Using GPAW with revPBE, I calculated the net spin moment per atom and density of states near the Fermi level of 7 crystals that contain vanadium, as listed below. The structures were not relaxed in these runs, as that had already been done with PBE+D3(BJ).

| crystal | structure | net moment per atom (μB) | DOS within 0.2 eV of the Fermi level (states/eV per atom) |
|---|---|---|---|
| VWSe2S2 | P-6m2 | 0.12 | 0.26 |
| VSn2Se3S3 | P3m1 | 0.11 | 0.37 |
| VPtTe4 | P2/m | 0.27 | 0.60 |
| VReSeS3 | P3m1 | 0.17 | 0.70 |
| VReSe2S2 | P-6m2 | 0.11 | 0.74 |
| VReSe4 | P-6m2 | 0.06 | 0.85 |
| VCl3 | R-3 | 0.50 | 0.96 |

I could not see any clear link between the net spin moment per atom and the density of states near the Fermi level in these results. Of all the crystals in the table, VCl3 came out with the highest density of states near the Fermi level, 0.96 states/eV per atom, while VWSe2S2 came out with the lowest density of states near the Fermi level, 0.26 states/eV per atom. For the 4 crystals that contain sulfur, the density of states near the Fermi level averaged 0.52 states/eV per atom, compared with 0.80 states/eV per atom for the remaining ones.